Calculated density of states near the Fermi level and work function of single layers

The table below lists the density of states near the Fermi level and work function of 11 single layers. All values were calculated with RPBE in VASP 6.6.1. The crystal structures themselves come from an earlier relaxation with PBEsol, a separate method.

\begin{tabular}{lrr}
\hline
crystal & DOS within 0.2 eV of the Fermi level (states/eV per atom) & work function (eV) \\
\hline
Cr3Se4 & 0.456 & 5.0 \\
TaWSe4 & 0.551 & 5.2 \\
CoRuCl6 & 0.800 & 5.9 \\
ZrSnSe4 & 0.188 & 5.7 \\
Cr3S4 & 0.580 & 5.2 \\
Pt2WS6 & 0.624 & 4.8 \\
Pt2WO6 & 0.830 & 6.9 \\
TaWTe4 & 0.649 & 4.8 \\
GaSbTe3 & 0.391 & 4.8 \\
Cr3Te4 & 0.495 & 4.8 \\
NbW3S8 & 0.309 & 5.6 \\
\hline
\end{tabular}

Of all the crystals in the table, Pt2WO6 has the highest density of states near the Fermi level, 0.830 states/eV per atom, and ZrSnSe4 has the lowest, 0.188 states/eV per atom. For this set of crystals, there is no clear link between the density of states near the Fermi level and the work function. The 3 crystals that contain selenium have a mean density of states near the Fermi level of 0.398 states/eV per atom. For the others, the mean is 0.585 states/eV per atom.